# Computed outward shift of the neighbours, maximum gap near the Fermi level and maximum atomic spin moment of point defects in crystals that contain gallium

For 8 point defects in crystals that contain gallium, the following table gives the outward shift of the neighbours, maximum gap near the Fermi level and maximum atomic spin moment. These values come from calculations with PBE, carried out in VASP.

| crystal | crystal structure | defect | mean outward shift of neighbours (Å) | max. gap near the Fermi level (eV) | max. spin moment of an atom (μB) |
|---|---|---|---|---|---|
| AlGa2N3 | P3m1 | N vacancy (site 5 of 6), cell of 35 atoms | −0.08 | 2.29 | 0.12 |
| GaP | wurtzite | Ga vacancy, cell of 35 atoms | −0.10 | 1.10 | 0.13 |
| ScAl2GaO6 | R3 | Sc vacancy, cell of 39 atoms | 0.12 | 3.77 | 0.43 |
| GaInO3 | R32 | In vacancy, cell of 39 atoms | 0.16 | 1.12 | 0.42 |
| AlGaS3 | C2/m | S-on-Al antisite, cell of 30 atoms | 0.10 | 0.67 | 0.25 |
| Al5GaN6 | P31m | N vacancy (site 3 of 3), cell of 35 atoms | −0.03 | 2.50 | 0.18 |
| Ga4InP5 | Imm2 | Ga vacancy (site 1 of 2), cell of 29 atoms | −0.16 | 0.93 | 0.15 |
| GaAl3N4 | Pm | Ga vacancy, cell of 31 atoms | 0.16 | 2.66 | 0.43 |

If we order the crystals by outward shift of the neighbours, we see that those with a larger outward shift of the neighbours mostly also have a larger maximum atomic spin moment, though not in every case. The N vacancy in AlGa2N3 and the Ga vacancy in Ga4InP5 run against this tendency. The N vacancy in AlGa2N3 has the larger outward shift of the neighbours (−0.08 Å against −0.16 Å), while its maximum atomic spin moment of 0.12 μB is smaller than the 0.15 μB of the Ga vacancy in Ga4InP5.